Collected below are the maximum shift of a host atom and defect formation energy of 12 point defects in crystals that contain hydrogen, obtained from MACE-MPA-0 calculations carried out with MACE 0.3.16.

<table>
<tr><th>crystal</th><th>crystal structure</th><th>defect</th><th>max. shift of a host atom (Å)</th><th>defect formation energy (eV)</th></tr>
<tr><td>LiHO</td><td>–</td><td>H vacancy, sheet, cell of 23 atoms</td><td>0.12</td><td>3.245</td></tr>
<tr><td>Mg3H2Cl4</td><td>I4/mmm</td><td>Mg vacancy (6-fold site), cell of 35 atoms</td><td>0.14</td><td>3.431</td></tr>
<tr><td>Ti4H5</td><td>P-42m</td><td>Ti vacancy, cell of 35 atoms</td><td>0.15</td><td>1.625</td></tr>
<tr><td>Cu2H</td><td>R-3m</td><td>Cu vacancy, cell of 35 atoms</td><td>0.17</td><td>0.473</td></tr>
<tr><td>SrMg2FeH8</td><td>P-3m1</td><td>Li interstitial, cell of 37 atoms</td><td>0.20</td><td>0.273</td></tr>
<tr><td>La2H5</td><td>I4_1/amd</td><td>La vacancy, cell of 27 atoms</td><td>0.32</td><td>2.856</td></tr>
<tr><td>SrGa2H2</td><td>P-3m1</td><td>Ga vacancy, cell of 39 atoms</td><td>0.33</td><td>1.790</td></tr>
<tr><td>VAlHN2</td><td>P-6m2</td><td>V vacancy, +2% biaxial strain in the (0001) plane, cell of 34 atoms</td><td>0.41</td><td>4.258</td></tr>
<tr><td>CsH</td><td>CsCl type</td><td>Cs interstitial, cell of 33 atoms</td><td>1.04</td><td>2.663</td></tr>
<tr><td>CsKH2F4</td><td>I422</td><td>Cs vacancy, −1.5% biaxial strain in the (001) plane, cell of 31 atoms</td><td>1.08</td><td>4.331</td></tr>
<tr><td>CsRbH2</td><td>P4/mmm</td><td>Cs interstitial, cell of 33 atoms</td><td>1.08</td><td>2.938</td></tr>
<tr><td>Al2H2SO3</td><td>–</td><td>S vacancy, sheet, cell of 31 atoms</td><td>1.59</td><td>0.719</td></tr>
</table>

Across these crystals, defect formation energy and maximum shift of a host atom appear to vary independently of one another. Of the crystals listed, the Cs vacancy in CsKH2F4 has the highest defect formation energy, at 4.331 eV, and the Li interstitial in SrMg2FeH8 the lowest, at 0.273 eV.

Defect energies in this section are for neutral defects, with atoms exchanged with the pure elements.